### Films with (001) faces: calculated ionisation energy and electron affinity

The following table summarises calculated ionisation energy and electron affinity for 9 films with (001) faces, obtained with r2SCAN in the unnamed code. Before these calculations, the structures were relaxed with a different method, PBEsol.

```json
[
  {"crystal": "BeInN(001)", "crystal structure": "Cmce", "film": "7.5 Å", "ionisation energy (eV)": 4.35, "electron affinity (eV)": 4.297},
  {"crystal": "GeTe(001)", "crystal structure": "P4/nmm", "film": "13.3 Å", "ionisation energy (eV)": 4.60, "electron affinity (eV)": 4.091},
  {"crystal": "SiGe(001)", "crystal structure": "C2/c", "film": "11.1 Å, H-capped", "ionisation energy (eV)": 4.96, "electron affinity (eV)": 3.608},
  {"crystal": "TaInSe2S2(001)", "crystal structure": "P2_1/c", "film": "9.5 Å", "ionisation energy (eV)": 5.00, "electron affinity (eV)": 4.737},
  {"crystal": "NiP2(001)", "crystal structure": "–", "film": "14 Å, P at the surface", "ionisation energy (eV)": 5.03, "electron affinity (eV)": 4.972},
  {"crystal": "ZrS2(001)", "crystal structure": "P2_1/c", "film": "15.6 Å", "ionisation energy (eV)": 5.64, "electron affinity (eV)": 4.413},
  {"crystal": "WPbS4(001)", "crystal structure": "I4_1/a", "film": "3.9 Å", "ionisation energy (eV)": 6.16, "electron affinity (eV)": 4.849},
  {"crystal": "HfSe2(001)", "crystal structure": "P2_1/c", "film": "6.5 Å", "ionisation energy (eV)": 6.31, "electron affinity (eV)": 4.876},
  {"crystal": "NiWO4(001)", "crystal structure": "P2/c", "film": "9.8 Å", "ionisation energy (eV)": 6.85, "electron affinity (eV)": 5.258}
]
```

The electron affinity ranges from 3.608 eV for SiGe(001) to 5.258 eV for NiWO4(001). Sorting the crystals by ionisation energy reveals a general tendency for the electron affinity to be larger where the ionisation energy is higher.

A counterexample is provided by SiGe(001), whose ionisation energy of 4.96 eV is higher than the 4.35 eV of BeInN(001), while its electron affinity of 3.608 eV is smaller than that of BeInN(001), which is 4.297 eV. A further exception is found in WPbS4(001) and NiP2(001). With 6.16 eV, WPbS4(001) has a higher ionisation energy than NiP2(001), which has 5.03 eV, but the electron affinity of WPbS4(001), 4.849 eV, is smaller than the 4.972 eV of NiP2(001).